We worked through 13 crystals of three elements in the unnamed plane-wave code, computing the elastic constant C12 and elastic constant C11 of each with PBEsol, and the results went into the table below.

| crystal | C12 (GPa) | C11 (GPa) |
|---|---|---|
| SrGeSn (P-6m2) | 70.9 | 53.6 |
| GaIn4P5 (R3m) | 45.1 | 120.5 |
| CuPbAs (P4_2/mmc) | 28.1 | 121.0 |
| Ga6As5P (P3m1) | 46.4 | 136.8 |
| Al4GaP5 (I-4) | 54.9 | 139.5 |
| NiAg2Sn (P4/nmm) | 87.8 | 165.7 |
| Pd2SiGe (P4/mmm) | 128.1 | 189.7 |
| Sc5As4Se (I4/m) | 47.9 | 199.4 |
| Zr2Hf2O (P4/mmm) | 110.4 | 213.9 |
| TiAlNi2 (Heusler) | 154.6 | 233.5 |
| CaPt6B2 (P6/mmm) | 145.5 | 279.3 |
| VMoC2 (R3m) | 201.9 | 288.0 |
| NbAl5Co4 (P4/mmm) | 116.8 | 310.0 |

As a tendency rather than a strict rule, the crystals with the higher elastic constants C12 also had the higher elastic constants C11. Take SrGeSn and Ga6As5P. SrGeSn had a higher elastic constant C12 (70.9 GPa vs. 46.4 GPa) but a lower elastic constant C11 (53.6 GPa vs. 136.8 GPa), which went against the trend. Looking down the elastic constant C11 column, NbAl5Co4 came out on top with 310.0 GPa, while SrGeSn was at the other end with 53.6 GPa.